In this section I turn to 10 crystals of the Cu3Au type. Their bulk modulus, lattice parameter a, formation energy and Fermi velocity, as listed below, come from calculations with LDA that I carried out in GPAW.

| crystal | bulk modulus (GPa) | a (Å) | formation energy (eV/atom) | mean Fermi velocity (×10⁵ m/s) |
|---|---|---|---|---|
| VAu3 | 179 | 4.03 | 0.138 | 2.79 |
| YAu3 | 132 | 4.24 | −0.586 | 6.93 |
| NiW3 | 308 | 3.83 | 0.149 | 5.68 |
| AgMo3 | 257 | 3.92 | 0.351 | 6.42 |
| TiRh3 | 277 | 3.78 | −0.650 | 4.16 |
| InAg3 | 122 | 4.08 | −0.060 | 12.52 |
| TaHg3 | 145 | 4.23 | 0.237 | 6.43 |
| Ni3Sn | 210 | 3.63 | −0.243 | 1.60 |
| BaBi3 | 50 | 5.02 | −0.537 | 8.40 |
| Cd3Ni | 116 | 4.02 | 0.049 | 8.79 |

On the whole, crystals with a larger lattice parameter a have a lower bulk modulus, although there are exceptions. A counterexample: TaHg3 (lattice parameter a 4.23 Å, bulk modulus 145 GPa) and Cd3Ni (lattice parameter a 4.02 Å, bulk modulus 116 GPa). The lattice parameter a of TaHg3 is larger, yet its bulk modulus is higher.

Likewise, NiW3 has a larger lattice parameter a than Ni3Sn, at 3.83 Å against 3.63 Å, while its bulk modulus of 308 GPa is nonetheless higher than the value of 210 GPa for Ni3Sn. Of the crystals in the table, NiW3 has the highest bulk modulus, 308 GPa, and BaBi3 the lowest, 50 GPa.